Longitudinal speed of sound, shear modulus, Debye temperature and Poisson's ratio across crystals of space group P4/mmm

We look at 16 crystals of space group P4/mmm. Their longitudinal speed of sound, shear modulus, Debye temperature and Poisson's ratio were calculated with PET-MAD-S 1.6. The code was UPET.

| crystal | longitudinal speed of sound (km/s) | shear modulus (GPa) | elastic Debye temperature (K) | Poisson's ratio |
|---|---|---|---|---|
| Ti3NbN4 | 8.416 | 128.40 | 707.52 | 0.29 |
| ZrHfCN | 6.532 | 159.98 | 570.23 | 0.20 |
| Al2RhRu | 6.645 | 118.88 | 535.73 | 0.25 |
| NbPtRu2 | 5.691 | 146.92 | 440.16 | 0.25 |
| AlMo3 | 5.709 | 63.32 | 367.13 | 0.35 |
| SrCdF4 | 4.862 | 26.00 | 304.48 | 0.37 |
| Sr2AsH | 4.370 | 28.27 | 295.15 | 0.20 |
| Ca2TeSe | 4.578 | 30.58 | 293.32 | 0.22 |
| Mg2AgAu | 3.778 | 30.67 | 246.12 | 0.33 |
| ZrAg | 4.066 | 24.75 | 214.27 | 0.39 |
| AgPt | 3.585 | 36.85 | 204.79 | 0.39 |
| HgSnTeS | 3.288 | 21.70 | 190.63 | 0.31 |
| In2TeSe | 3.311 | 19.52 | 190.20 | 0.31 |
| TlPt5Pb | 3.303 | 36.41 | 181.97 | 0.38 |
| AuPt | 3.338 | 36.32 | 179.61 | 0.40 |
| InAu2Pd | 3.162 | 21.40 | 157.52 | 0.41 |

There is a tendency here. A higher shear modulus mostly means a higher longitudinal speed of sound. AgPt and SrCdF4 are one exception. The shear modulus of AgPt is higher (36.85 GPa against 26.00 GPa). But its longitudinal speed of sound is lower (3.585 km/s against 4.862 km/s). The shear modulus ranges from 19.52 GPa for In2TeSe to 159.98 GPa for ZrHfCN.